The table below lists density, lattice parameter a and c-axis phonon-limited resistivity at 300 K for 9 crystals of space group P6_3/mmc that contain carbon, calculated with r2SCAN in the unnamed code.

<table>
<tr><th>crystal</th><th>density (g/cm³)</th><th>a (Å)</th><th>c-axis phonon-limited resistivity at 300 K (μΩ cm)</th></tr>
<tr><td>GaMo2C</td><td>8.6</td><td>3.0564</td><td>74</td></tr>
<tr><td>Ti3AlC2</td><td>4.3</td><td>3.0691</td><td>65</td></tr>
<tr><td>Ti3GeC2</td><td>5.4</td><td>3.0894</td><td>21</td></tr>
<tr><td>Nb2InC</td><td>8.2</td><td>3.1808</td><td>40</td></tr>
<tr><td>Ti3GaC2</td><td>5.3</td><td>3.0782</td><td>74</td></tr>
<tr><td>Ti2GaC</td><td>5.4</td><td>3.0676</td><td>48</td></tr>
<tr><td>Hf2InC</td><td>11.4</td><td>3.3137</td><td>45</td></tr>
<tr><td>Ti2AlC</td><td>4.0</td><td>3.0551</td><td>32</td></tr>
<tr><td>V2SnC</td><td>7.2</td><td>3.1138</td><td>44</td></tr>
</table>

A plot of the lattice parameter a against the c-axis phonon-limited resistivity at 300 K for these crystals would show no clear trend. The 3 crystals that contain gallium have a mean c-axis phonon-limited resistivity at 300 K of 65 μΩ cm. The others have a mean of 41 μΩ cm.